### Calculated formation energy and band gap of crystals of space group Pnma

For 10 crystals of space group Pnma, formation energy and band gap were computed with VASP at the PBEsol level and are collected below.

| crystal | formation energy (eV/atom) | band gap (eV) |
|---|---|---|
| InTlTe | -0.16 | 0.0 |
| Rh2Sn | -0.37 | 0.0 |
| CoB | -0.49 | 0.0 |
| HfTaSi | -0.74 | 0.0 |
| TiSi | -0.85 | 0.0 |
| VS | -1.05 | 0.0 |
| Cs2Se | -1.09 | 1.9 |
| ZnGeO3 | -1.60 | 1.9 |
| Ca2SiO4 | -3.17 | 4.2 |
| LuYO3 | -3.59 | 4.2 |

Where the band gap is larger, the formation energy is usually lower. Crystals that contain oxygen (3 in total) have a mean formation energy of -2.79 eV/atom, against -0.68 eV/atom for the others.

With PBEsol, calculated band gaps tend to fall below measured values.